Computed values for crystals that contain indium: elastic constant C11 and transverse speed of sound

Here is what I got for 12 crystals that contain indium. The table lists their elastic constant C11 and transverse speed of sound, all calculated with PBE in SIESTA 5.4.2.

```
crystal,structure,C11 (GPa),transverse speed of sound (km/s)
Cs4InTl3I8,P-3m1,15.1,0.978
InTlTe2,I4/mcm,33.5,1.207
Cs2InBiBr6,Fm-3m,47.2,1.283
Cs2InSbBr6,Fm-3m,46.4,1.329
YIn3,Cu3Au type,86.9,1.883
InAlSb2,R3m,79.1,2.248
In4As3P,I-42m,73.0,2.279
AlIn2As3,I-4m2,99.5,2.470
AlInAs2,R3m,106.0,2.655
AlIn3N4,P3m1,203.3,3.105
ScIn3O6,R3,262.3,3.178
ScInO3,R32,271.5,3.470
```

I get the highest elastic constant C11 for ScInO3, 271.5 GPa, and the lowest elastic constant C11 for Cs4InTl3I8, 15.1 GPa. I see a tendency for a higher elastic constant C11 to come with a higher transverse speed of sound, with a few entries that don't follow it.

I'd point to YIn3 and In4As3P as one exception. The elastic constant C11 is 86.9 GPa for YIn3 and 73.0 GPa for In4As3P, while the transverse speed of sound is 1.883 km/s for YIn3 and 2.279 km/s for In4As3P, so the transverse speed of sound of YIn3 is lower despite its higher elastic constant C11. The mean elastic constant C11 is 36.2 GPa among the 3 crystals that contain caesium, against 135.0 GPa among those that don't.